# Table of Debye temperature and minimum optical phonon frequency for crystals that contain hafnium

The values in this table are calculated Debye temperature and minimum optical phonon frequency for 15 crystals that contain hafnium, obtained with PET-OMat-S as implemented in UPET 0.3.1.

| crystal | structure | elastic Debye temperature (K) | min. optical phonon at Γ (cm⁻¹) |
|---|---|---|---|
| Hf2TiCN2 | P3m1 | 564.9 | 96.47 |
| HfTi2N3 | P-3m1 | 633.4 | 127.25 |
| ZrHf2WN4 | P2/m | 443.5 | −111.77 |
| HfVWC3 | P3m1 | 590.1 | 94.13 |
| Hf3NiSi4 | Pm | 302.5 | 88.09 |
| HfTiCuP3 | Pmm2 | 269.0 | 63.51 |
| HfVNi4 | Pmmn | 347.9 | 76.58 |
| Hf2VNiSi4 | Pm | 350.9 | 85.45 |
| HfTi3CrN5 | I4mm | 665.1 | 93.86 |
| Zr5HfN6 | C2/m | 572.7 | 109.24 |
| Hf4VN3 | P6_3/mmc | 359.4 | 24.82 |
| ZrHfTi2N2 | Cmmm | 463.5 | 56.86 |
| ZrHf3CN | Amm2 | 387.7 | 49.70 |
| Hf3Ti2WN6 | Pm | 510.2 | 90.25 |
| ZrHf5CN5 | Cm | 497.2 | 97.83 |

A higher minimum optical phonon frequency is, as a rule, accompanied by a higher Debye temperature. The tendency does not hold for Hf3NiSi4 and ZrHf2WN4. Although the minimum optical phonon frequency of Hf3NiSi4, 88.09 cm⁻¹, is higher than that of ZrHf2WN4, −111.77 cm⁻¹, its Debye temperature of 302.5 K is lower than the 443.5 K of ZrHf2WN4. The mean Debye temperature is 333.8 K for the 3 crystals that contain nickel and 496.4 K for the others. In this table, a negative phonon frequency stands for an imaginary one and indicates that the structure is unstable as given.